Values: maximum shift of a host atom and density of states near the Fermi level of 6 point defects in crystals that contain silicon, obtained from PBEsol calculations run in CP2K.

| crystal | crystal structure | defect | max. shift of a host atom (Å) | DOS within 0.4 eV of the Fermi level (states/eV per atom) |
|---|---|---|---|---|
| Si3Ge5Sn2 | R3m | Ge vacancy (site 5 of 5), cell of 29 atoms | 2.2 | 0.247 |
| Si2GeC | P3m1 | Si vacancy (4-fold site), cell of 35 atoms | 0.4 | 0.175 |
| Si2GeSn | P3m1 | Sn-on-Si antisite (next to 3 Ge and 1 Si), cell of 32 atoms | 0.2 | 0.100 |
| Si2Ge7Sn | R3m | Ge-on-Sn antisite, cell of 40 atoms | 0.2 | 0.066 |
| Si2Ge3C | P3m1 | Si-on-Ge antisite (next to 1 C), cell of 54 atoms | 0.1 | 0.132 |
| Ni3RuSi8 | Pm-3m | Si vacancy, cell of 23 atoms | 0.0 | 0.347 |

Of all entries, the Ge vacancy in Si3Ge5Sn2 has the largest maximum shift of a host atom, at 2.2 Å, while the Si vacancy in Ni3RuSi8 has the smallest, at 0.0 Å. The density of states near the Fermi level does not follow the maximum shift of a host atom in any clear way here. Mean maximum shift of a host atom: 0.9 Å for the 3 crystals that contain tin, 0.2 Å for the rest.